# Calculated formation energy and density of states near the Fermi level of crystals that contain ruthenium

This table contains calculated formation energy and density of states near the Fermi level for 10 crystals that contain ruthenium. Method: PBE. Program: the unnamed code. The mean atomic mass is not a calculated result. It follows from the chemical formula. Calculations of this kind do not show whether all of these crystals can be made. Some exist only on paper.

```
crystal,mean atomic mass (u),formation energy (eV/atom),DOS within 0.2 eV of the Fermi level (states/eV per atom)
Ni3Ru4 (C2/m),83,0.08,1.133
RhRu3 (P-6m2),102,0.00,0.901
Ti2NbRu4Mo (Pmmm),86,-0.37,0.883
Al6CoNiRu (P3m1),42,-0.35,0.530
Zr2Ni2IrRuSi4 (C222),71,-0.82,0.522
LiZn2Ru (Heusler),60,-0.11,0.465
ZrRuSi (P-62m),73,-0.94,0.461
PtIrRu3Si5 (P4mm),83,-0.46,0.377
NbRuPb2O6 (P4/mmm),70,-1.54,0.277
NiPtRu3Si5 (P4mm),70,-0.46,0.253
```

Of all entries, Ni3Ru4 has the highest density of states near the Fermi level, 1.133 states/eV per atom, and NiPtRu3Si5 the lowest density of states near the Fermi level, 0.253 states/eV per atom. Crystals with a higher formation energy tend to have a higher density of states near the Fermi level. Against the trend, NiPtRu3Si5, although its formation energy (-0.46 eV/atom) is higher than that of ZrRuSi (-0.94 eV/atom), has a density of states near the Fermi level of 0.253 states/eV per atom, which is lower than the 0.461 states/eV per atom of ZrRuSi. Among the 4 crystals that contain silicon, the density of states near the Fermi level averages 0.403 states/eV per atom. The other crystals average 0.698 states/eV per atom.